The table lists the refractive index at 193 nm, extinction coefficient at 193 nm and reflectance at 589 nm of 6 crystals of three elements, calculated with EV93 in VASP. The geometries were not optimised in these runs but taken from relaxations performed with r2SCAN.

| crystal | refractive index at 193 nm | extinction coefficient at 193 nm | reflectance at 589 nm (%) |
|---|---|---|---|
| ReW3O12 (I4mm) | 1.34 | 0.86 | 18.2 |
| W3MoO12 (I4mm) | 1.52 | 0.95 | 25.3 |
| CrW3O12 (I4mm) | 1.02 | 1.48 | 26.9 |
| ZnPb3Se4 (Pm-3m) | 1.02 | 1.56 | 45.8 |
| Zn3PbSe4 (Pm-3m) | 1.16 | 1.86 | 49.1 |
| ZnPbSe2 (P4/mmm) | 1.10 | 1.66 | 55.9 |

Extinction coefficient at 193 nm and reflectance at 589 nm broadly go together in this set, with a higher extinction coefficient at 193 nm usually matched by a higher reflectance at 589 nm. The tendency does not hold for Zn3PbSe4 and ZnPbSe2. Although Zn3PbSe4 has a higher extinction coefficient at 193 nm (1.86, against 1.66 for ZnPbSe2), its reflectance at 589 nm of 49.1 % is lower than the 55.9 % of ZnPbSe2. Among the crystals listed, ZnPbSe2 has the highest reflectance at 589 nm (55.9 %) and ReW3O12 the lowest (18.2 %).